For each of 13 crystals that contain strontium, the table gives the volume per atom, Debye temperature and formation energy as calculated with HSE06 in the unnamed code.

```
crystal                    volume per atom (Å³)  elastic Debye temperature (K)  formation energy (eV/atom)
BaSr3CaO5 (Cm)                            17.29                            421                       -2.72
BaSrO2 (P-3m1)                            18.61                            319                       -2.58
Sr2ZrPdO6 (Fm-3m)                         12.86                            574                       -2.43
BaSrZrPdO6 (F-43m)                        13.21                            552                       -2.42
SrMnWO6 (P312)                            13.27                            414                       -2.30
SrMnTeO6 (P312)                           13.40                            462                       -1.83
SrMnSO6 (P312)                            11.59                            581                       -1.74
BaSr2CaSb2O (I4mm)                        31.26                            238                       -1.69
BaSrAgSbO6 (I-4)                          13.94                            319                       -1.67
SrPbO3 (cubic perovskite)                 14.96                            411                       -1.59
Sr2NiCuAs2 (P-6m2)                        22.05                            303                       -0.89
SrCuAuGe2 (I-4m2)                         20.13                            275                       -0.43
SrCuAgGe2 (I-4m2)                         20.30                            296                       -0.33
```

Where the Debye temperature is higher, the volume per atom is mostly smaller. An exception to this is BaSr3CaO5. Its Debye temperature (421 K) is higher than that of BaSrAgSbO6 (319 K), yet its volume per atom (17.29 Å³) is larger than the 13.94 Å³ of BaSrAgSbO6. Averaged over the 10 crystals that contain oxygen, the Debye temperature is 429 K. For the rest it is 291 K.